Computed elastic constant C44, transverse speed of sound and elastic constant C11 for crystals that contain indium

These are calculated values, not measured ones: elastic constant C44, transverse speed of sound and elastic constant C11 for 11 crystals that contain indium, computed with MACE-MPA-0 using MACE.

```
crystal            C44 (GPa)  transverse speed of sound (km/s)  C11 (GPa)
In4Ag3 (I4/mmm)            6                             0.842       44.0
Ga2In5Sb7 (R3m)           16                             1.875       73.7
In7As6P (R3m)             19                             2.032       90.3
La3InC (Pm-3m)            29                             2.110       89.8
AlInNi2 (P4/mmm)          85                             2.471      233.8
Li2LaIn (Heusler)         36                             2.706      101.1
YInN2 (R-3m)              61                             3.211      271.0
Ga3In2N5 (R-3m)           93                             3.525      329.7
MgAlInO4 (R3m)            73                             3.753      236.1
Al2InN3 (P3m1)            71                             4.271      317.4
YSc2InN4 (R-3m)           94                             4.326      354.9
```

Of all entries, YSc2InN4 has the highest transverse speed of sound (4.326 km/s), while the transverse speed of sound of In4Ag3 is lowest (0.842 km/s). There is a tendency for the elastic constant C11 to be higher where the transverse speed of sound is higher. La3InC and In7As6P go against this: the transverse speed of sound of La3InC is higher (2.110 km/s against 2.032 km/s), yet its elastic constant C11 is lower (89.8 GPa against 90.3 GPa). The mean transverse speed of sound is 3.833 km/s among the 4 crystals that contain nitrogen and 2.256 km/s among the others.